For 11 crystals of space group Cmmm that contain tellurium, the band gap and formation energy listed here come from calculations with PBE, carried out in SIESTA 5.4.2. One column stands apart: the mean atomic mass is read off the formula, not obtained from the calculations.

```
crystal   band gap (eV)  formation energy (eV/atom)  mean atomic mass (u)
Ga4Te3S            0.16                       -0.31                  86.7
Ge3PbTe4           0.27                       -0.15                 116.9
CuGe3Te4           0.00                       -0.01                  99.0
MnGe3Te4           0.00                       -0.09                  97.9
YAg2Te2F           0.00                       -1.16                  96.5
Rb2YTe2F           0.76                       -1.69                  89.0
Pb4Te3S            0.00                       -0.28                 155.5
Na2YTe2F           0.87                       -1.72                  68.2
K2YTe2F            0.90                       -1.75                  73.5
Ge3SnTe4           0.00                       -0.14                 105.9
Li2YTe2F           0.49                       -1.70                  62.8
```

Going down the group for one element while the rest stays fixed gives an uneven path for the band gap: Li2YTe2F 0.49 eV, Na2YTe2F 0.87 eV, K2YTe2F 0.90 eV, Rb2YTe2F 0.76 eV. There is a general trend linking the two properties. Crystals whose band gap is larger mostly have a formation energy that is lower. The trend does not always hold. Ge3PbTe4 has a larger band gap than YAg2Te2F (0.27 eV against 0.00 eV), yet its formation energy is higher: -0.15 eV/atom compared with -1.16 eV/atom.